This table collects the calculated volume per atom and Young's modulus of 16 crystals that contain carbon. MACE 0.3.16 serves for all calculations, which use MACE-MPA-0.

| crystal | structure | volume per atom (Å³) | Young's modulus (GPa) |
|---|---|---|---|
| LaAl2C | P6_222 | 17.241 | 40.0 |
| Li2CS3 | P6_3/mcm | 15.971 | 55.1 |
| Ge3C | P-4m2 | 16.894 | 102.6 |
| TaCrC2 | P-6m2 | 11.603 | 117.6 |
| Al5Ga3C2O8 | P1 | 13.108 | 139.3 |
| NbCrSiC | P4/mmm | 12.459 | 141.6 |
| NbAl5C6 | C2/m | 10.292 | 165.3 |
| Si3GeC2 | P2_1 | 13.387 | 169.9 |
| Ti2WMoC2 | P3m1 | 12.366 | 229.6 |
| Hf4CS2N | P-31m | 14.706 | 253.8 |
| Ta2Nb4C3 | C2/m | 13.987 | 262.1 |
| Ta3C2N | R32 | 11.426 | 266.2 |
| Sc4CN3 | Pm-3m | 11.993 | 312.5 |
| Si2GeC3 | P3m1 | 11.113 | 337.1 |
| TaNb7C8 | P2/m | 11.390 | 463.3 |
| Ta3NbC4 | C2/c | 11.252 | 525.0 |

A higher Young's modulus mostly goes with a smaller volume per atom in this set. Hf4CS2N and TaCrC2 illustrate a departure: the Young's modulus is 253.8 GPa for Hf4CS2N and 117.6 GPa for TaCrC2, but the volume per atom of Hf4CS2N (14.706 Å³) is larger than that of TaCrC2 (11.603 Å³).